# Density of states near the Fermi level, formation energy and mean nearest-neighbour distance for a set of crystals that contain aluminium

This table lists the density of states near the Fermi level, formation energy and mean nearest-neighbour distance of 6 crystals that contain aluminium, which I calculated with LDA in CP2K 2026.2.

```
crystal            DOS within 0.2 eV of the Fermi level (states/eV per atom)  formation energy (eV/atom)  mean nearest-neighbour distance (Å)
Mg5Al3 (C2)                                                            0.404                      0.0633                                 2.96
Al4Sb3P (Cmmm)                                                         0.478                      0.1419                                 2.77
AlInPI (P4mm)                                                          0.329                     -0.1381                                 2.74
Al2SbP (P4/mmm)                                                        0.471                     -0.0407                                 2.68
AlNi (Pnma)                                                            0.355                     -0.6086                                 2.41
Al2Ga3As3N2 (R3m)                                                      0.068                     -0.4410                                 2.14
```

As a rule, the formation energy is higher where the density of states near the Fermi level is higher, though not in every case. Compare Al2SbP with Mg5Al3. With 0.471 states/eV per atom against 0.404 states/eV per atom, Al2SbP has a higher density of states near the Fermi level, yet its formation energy of -0.0407 eV/atom is lower than the 0.0633 eV/atom of Mg5Al3.